Below are the elastic constant C12, Debye temperature, elastic constant C11 and minimum optical phonon frequency of 12 crystals that contain mercury. All values were calculated with PET-OMat-S+D3(BJ) in UPET.

| crystal | C12 (GPa) | elastic Debye temperature (K) | C11 (GPa) | min. optical phonon at Γ (cm⁻¹) |
|---|---|---|---|---|
| TlAgHg2Te4 (I-42m) | 33.9 | 134.44 | 47 | 20 |
| Hg3TeSeS (P3m1) | 38.5 | 136.21 | 61 | 11 |
| CsHgSb (P6_3/mmc) | 21.9 | 137.79 | 55 | 26 |
| HgCdTe2 (P3m1) | 35.7 | 139.73 | 58 | 21 |
| CdHg4Te5 (I-4m2) | 22.6 | 140.63 | 64 | 21 |
| Hg2SeS (P3m1) | 44.4 | 153.65 | 72 | 16 |
| ZnCdHgTe3 (P3m1) | 33.8 | 154.79 | 60 | 16 |
| Cu2HgGeTe4 (I-42m) | 46.5 | 179.47 | 68 | 28 |
| ZnHg2S3 (I-4m2) | 34.8 | 198.51 | 93 | 21 |
| MgZn3Hg2Se6 (P31m) | 41.9 | 203.05 | 76 | 30 |
| Zn3HgSe4 (P3m1) | 44.1 | 218.70 | 84 | 25 |
| Zn3HgS4 (P3m1) | 52.2 | 277.20 | 101 | 31 |

Crystals with a higher elastic constant C11 mostly have a higher Debye temperature as well. An exception is Hg3TeSeS, whose elastic constant C11 of 61 GPa is higher than that of HgCdTe2 (58 GPa), while its Debye temperature, 136.21 K, is lower than that of HgCdTe2, 139.73 K. CdHg4Te5 and ZnCdHgTe3 form another exception: CdHg4Te5 has the higher elastic constant C11 (64 GPa against 60 GPa), but its Debye temperature of 140.63 K is lower than the 154.79 K of ZnCdHgTe3. Zn3HgS4 has the highest elastic constant C11 in the table, 101 GPa, and TlAgHg2Te4 has the lowest, 47 GPa. For the 5 crystals that contain zinc, the mean elastic constant C11 comes to 83 GPa. The remaining crystals have a mean of 61 GPa. Some of the crystals considered here exist only on paper, and the calculations do not show whether all of them can be made.